### Gap between filled and empty levels and outward shift of the neighbours of point defects in crystals that contain scandium from calculation

This table gives the gap between filled and empty levels and outward shift of the neighbours of 10 point defects in crystals that contain scandium. Every value was computed with PBE using the unnamed plane-wave code.

| crystal | crystal structure | defect | gap between filled and empty levels (eV) | mean outward shift of neighbours (Å) |
|---|---|---|---|---|
| ScAlMgO4 | R3m | Al vacancy, cell of 27 atoms | 0.0 | 0.2 |
| YSc4N5 | C2/m | N vacancy (next to 4 Sc and 2 Y), cell of 49 atoms | 0.0 | 0.1 |
| Sc3AlN4 | I4/mmm | N vacancy (next to 1 Al and 5 Sc), cell of 31 atoms | 0.0 | 0.1 |
| ScInN2 | R-3m | N vacancy (next to 3 In and 3 Sc), cell of 31 atoms | 0.0 | 0.0 |
| Sc2O3 | C2/m | O vacancy (site 1 of 5), cell of 44 atoms | 0.8 | 0.0 |
| ScTaO4 | C2/c | O vacancy (4-fold site), cell of 23 atoms | 1.1 | 0.0 |
| Sc2InN3 | Immm | Sc-on-In antisite, cell of 30 atoms | 1.1 | -0.1 |
| Sc3Al2InN6 | P4mm | Al-on-In antisite, cell of 48 atoms | 0.3 | -0.1 |
| Sc2GaInO6 | R3 | Ga-on-In antisite, cell of 40 atoms | 3.1 | -0.1 |
| ScGa3O6 | Cm | O vacancy (next to 3 Ga), cell of 29 atoms | 2.8 | -0.2 |

Splitting the table, the 5 crystals that contain oxygen average 1.6 eV in gap between filled and empty levels, while the others average 0.3 eV. Gap between filled and empty levels and outward shift of the neighbours tend to move in opposite directions here: where the gap between filled and empty levels is larger, the outward shift of the neighbours is usually smaller. For the O vacancy in ScTaO4 (gap between filled and empty levels 1.1 eV, outward shift of the neighbours 0.0 Å) and the Al-on-In antisite in Sc3Al2InN6 (gap between filled and empty levels 0.3 eV, outward shift of the neighbours -0.1 Å), the tendency fails: the larger gap between filled and empty levels belongs to the O vacancy in ScTaO4, yet its outward shift of the neighbours is larger.